In this section I turn to 8 crystals of four elements. Their linear thermal expansion coefficient at 300 K and Debye temperature, as listed below, come from calculations with PET-OMAD-S that I carried out in UPET 0.3.1.

| crystal | structure | linear thermal expansion at 300 K (×10⁻⁶/K) | elastic Debye temperature (K) |
|---|---|---|---|
| CsRb3Pd2C4 | Cm | 25 | 201.6 |
| Ba2Mg4SbAs3 | Cm | 15 | 284.7 |
| Al2GaSb2P | Cm | 4 | 303.5 |
| CdSiAsP | I2_12_12_1 | 6 | 319.3 |
| HfTi3Ni4Sn4 | P-43m | 9 | 372.8 |
| ZrHfGe2O8 | I-4 | 5 | 544.1 |
| B3SbAsP | Cm | 3 | 596.9 |
| Zr2SiGeO8 | I-4 | 5 | 624.0 |

I find that Debye temperature and linear thermal expansion coefficient at 300 K tend to move in opposite directions: where the Debye temperature is higher, the linear thermal expansion coefficient at 300 K is usually smaller. Consider HfTi3Ni4Sn4 and Al2GaSb2P. The Debye temperature is 372.8 K for HfTi3Ni4Sn4 and 303.5 K for Al2GaSb2P, so HfTi3Ni4Sn4 has the higher Debye temperature. Its linear thermal expansion coefficient at 300 K, however, is larger: 9 ×10⁻⁶/K, as against 4 ×10⁻⁶/K. The linear thermal expansion coefficient at 300 K ranges from 3 ×10⁻⁶/K for B3SbAsP to 25 ×10⁻⁶/K for CsRb3Pd2C4. The mean linear thermal expansion coefficient at 300 K is 4 ×10⁻⁶/K for the 3 crystals that contain phosphorus and 12 ×10⁻⁶/K for all the others.